Density and mean nearest-neighbour distance of crystals that contain oxygen

The density and mean nearest-neighbour distance shown below were computed for 17 crystals that contain oxygen using PET-MAD-S 1.6+D3(BJ) in UPET.

```
crystal      structure  density (g/cm³)  mean nearest-neighbour distance (Å)
SiO2            C222_1            2.303                                 1.61
KNO3               R3m            2.330                                 1.55
SiO2            P6_222            2.447                                 1.61
RbHO            P2_1/m            3.513                                 1.56
RuO4              C2/c            3.611                                 1.68
SnCO4               Cc            4.568                                 1.48
ZrO2              C2/m            4.623                                 2.00
Zr3TiO8          I-42m            5.672                                 1.98
Al2CdGeO6           R3            5.823                                 1.89
Na2HfMoO6           R3            5.866                                 2.00
SnSiO4          I4_1md            5.903                                 1.80
Zr3HfO8           Cmmm            6.324                                 2.09
ZnCdO2          Pmc2_1            6.363                                 2.01
LuSc5Ta2O14         C2            6.433                                 2.02
ZrHfSe2O2         Pmm2            6.452                                 2.23
Ba2TiSnO6         P4mm            6.646                                 2.13
ZrTiPb2O6         Imm2            8.066                                 2.03
```

A higher density generally goes along with a larger mean nearest-neighbour distance in this set. Not every pair follows this pattern. Although SnCO4 has a higher density than SiO2 (C222_1), 4.568 g/cm³ versus 2.303 g/cm³, its mean nearest-neighbour distance of 1.48 Å is smaller than that of SiO2 (C222_1), which is 1.61 Å. Of all entries, ZrTiPb2O6 shows the highest density and SiO2 (C222_1) the lowest. The mean density is 6.795 g/cm³ among the 3 crystals that contain titanium and 4.754 g/cm³ among the remaining ones.